# Work function and density of states near the Fermi level of films with (001) faces

This entry gives work function and density of states near the Fermi level for 10 films with (001) faces. The values come from PBEsol calculations in PySCF. Before these calculations, all structures had been relaxed with PBE.

<table>
<tr><th>crystal</th><th>crystal structure</th><th>film</th><th>work function (eV)</th><th>DOS within 0.2 eV of the Fermi level (states/eV per atom)</th></tr>
<tr><td>Sc2TiN3(001)</td><td>–</td><td>14 Å, Ti at the surface</td><td>3.20</td><td>0.3</td></tr>
<tr><td>HfN(001)</td><td>rock salt</td><td>6.8 Å</td><td>2.38</td><td>0.3</td></tr>
<tr><td>NbC(001)</td><td>–</td><td>11 Å, Nb at the surface</td><td>3.95</td><td>0.4</td></tr>
<tr><td>TaWMoSi6(001)</td><td>–</td><td>10 Å, Ta at the surface</td><td>5.00</td><td>0.4</td></tr>
<tr><td>NbWMoSi6(001)</td><td>–</td><td>10 Å, Nb at the surface</td><td>4.88</td><td>0.5</td></tr>
<tr><td>Ag(001)</td><td>fcc</td><td>10.4 Å</td><td>4.35</td><td>0.3</td></tr>
<tr><td>CdAg2(001)</td><td>Immm</td><td>9.0 Å</td><td>4.32</td><td>0.3</td></tr>
<tr><td>PdSe2(001)</td><td>Pa-3</td><td>9.4 Å</td><td>4.88</td><td>0.4</td></tr>
<tr><td>WMo(001)</td><td>Imma</td><td>18.0 Å</td><td>4.78</td><td>0.6</td></tr>
<tr><td>W2MoSi6(001)</td><td>–</td><td>10 Å, W at the surface</td><td>5.07</td><td>0.5</td></tr>
</table>

The work function follows the density of states near the Fermi level in most cases. A higher density of states near the Fermi level tends to mean a larger work function. Compare WMo(001) with TaWMoSi6(001). WMo(001) has the higher density of states near the Fermi level (0.6 states/eV per atom against 0.4 states/eV per atom), but its work function is smaller (4.78 eV against 5.00 eV).

NbC(001) and Ag(001) also break the trend. NbC(001) has the higher density of states near the Fermi level (0.4 states/eV per atom against 0.3 states/eV per atom), but its work function of 3.95 eV is smaller than the 4.35 eV of Ag(001). The largest work function is that of W2MoSi6(001), at 5.07 eV. The smallest work function is that of HfN(001), at 2.38 eV.